## Calculated lattice parameter c, density of states near the Fermi level and lattice parameter b for crystals of space group Cmmm that contain nitrogen

We ran PBEsol calculations in the unnamed plane-wave code for 11 crystals of space group Cmmm that contain nitrogen. The table shows the resulting lattice parameter c, density of states near the Fermi level and lattice parameter b.

| crystal | c (Å) | DOS within 0.2 eV of the Fermi level (states/eV per atom) | b (Å) |
|---|---|---|---|
| Y3ZrN4 | 3.3606 | 0.145 | 9.5229 |
| NbMo3N4 | 3.3370 | 0.615 | 8.5247 |
| Hf4CN3 | 3.2039 | 0.268 | 9.0591 |
| Zr3MoN4 | 3.1929 | 0.317 | 8.9729 |
| Zr3NbN4 | 3.1841 | 0.374 | 9.0116 |
| Zr3TiN4 | 3.1701 | 0.386 | 8.9531 |
| Hf2TiN | 3.1263 | 0.602 | 9.2500 |
| HfMo2N | 3.0810 | 0.785 | 8.2358 |
| ZrHfV2N4 | 3.0712 | 0.727 | 8.7008 |
| Hf2TaN | 3.0630 | 0.424 | 8.9110 |
| ZrTi3N4 | 3.0448 | 0.420 | 8.6051 |

Crystals with a higher density of states near the Fermi level tend to have a smaller lattice parameter b. Compare Hf2TiN (density of states near the Fermi level 0.602 states/eV per atom, lattice parameter b 9.2500 Å) with Zr3MoN4 (density of states near the Fermi level 0.317 states/eV per atom, lattice parameter b 8.9729 Å). Hf2TiN has the higher density of states near the Fermi level, yet the larger lattice parameter b. The density of states near the Fermi level spans from 0.145 states/eV per atom for Y3ZrN4 to 0.785 states/eV per atom for HfMo2N.